We compute the band gaps of 9 crystals of three elements with HSE06, using VASP, and collect the results in the table below. We relax all crystal structures with r2SCAN before these calculations. Unlike the other columns, the mean atomic mass is not a calculated result. It follows from the formula alone.

| crystal | band gap (eV) | mean atomic mass (u) |
|---|---|---|
| GaIn3Sb4 (P-43m) | 0.39 | 112.65 |
| Zn4HgTe5 (R3m) | 1.20 | 110.01 |
| ZrHf3Se8 (Pmmm) | 0.00 | 104.87 |
| MgCd2Se3 (Cc) | 2.19 | 81.01 |
| BeCdSe2 (P-4m2) | 2.49 | 69.84 |
| AlGa5As6 (P3m1) | 1.52 | 68.76 |
| MgTiS3 (Cm) | 0.81 | 33.67 |
| ScAlO3 (R3m) | 4.32 | 23.99 |
| NaAlO2 (P4_12_12) | 5.47 | 20.49 |

Of all entries, NaAlO2 shows the largest band gap, at 5.47 eV, while ZrHf3Se8 shows the smallest band gap, at 0.00 eV. The band gap and the mean atomic mass run in opposite directions: where the band gap is larger, the mean atomic mass is usually lower. One exception is MgCd2Se3: its band gap is larger than that of MgTiS3 (2.19 eV against 0.81 eV), yet its mean atomic mass is higher (81.01 u against 33.67 u). The 3 crystals that contain aluminium have a mean band gap of 3.77 eV, and the remaining ones a mean band gap of 1.18 eV.